The following table contains 16 crystals of space group I4_1/amd that contain oxygen. For each, the bulk modulus, Debye temperature and shear modulus were computed with MACE-MPA-0 in MACE.

| crystal | bulk modulus (GPa) | elastic Debye temperature (K) | shear modulus (GPa) |
|---|---|---|---|
| TaAlO4 | 236.18 | 486 | 71.0 |
| TaBO4 | 262.21 | 704 | 154.2 |
| SnO2 | 119.78 | 370 | 42.4 |
| LaNO4 | 89.50 | 305 | 21.1 |
| PdO2 | 129.65 | 387 | 43.6 |
| HfO2 | 164.85 | 327 | 45.6 |
| NaLuO2 | 101.07 | 420 | 65.8 |
| HfGeO4 | 198.73 | 473 | 76.8 |
| ScAsO4 | 140.21 | 566 | 64.3 |
| NaLaO2 | 86.07 | 376 | 40.3 |
| ThSiO4 | 156.86 | 426 | 61.0 |
| AuO2 | 107.73 | 171 | 13.2 |
| ZrO2 | 152.94 | 347 | 29.2 |
| ThGeO4 | 148.75 | 382 | 54.5 |
| TiO2 | 175.91 | 568 | 55.7 |
| LaAsO4 | 110.05 | 359 | 35.6 |

As a rule, the crystals whose shear modulus is higher are also those whose Debye temperature is higher. The tendency is not without exceptions. Not every pair follows the trend, however. HfO2 has a higher shear modulus than NaLaO2, with 45.6 GPa compared with 40.3 GPa, but its Debye temperature of 327 K is lower than the 376 K of NaLaO2. Along the series TiO2 55.7 GPa, ZrO2 29.2 GPa, HfO2 45.6 GPa, in which a single element is exchanged for the one below it in its group, the shear modulus shows no steady trend. The shear modulus ranges from 13.2 GPa for AuO2 to 154.2 GPa for TaBO4.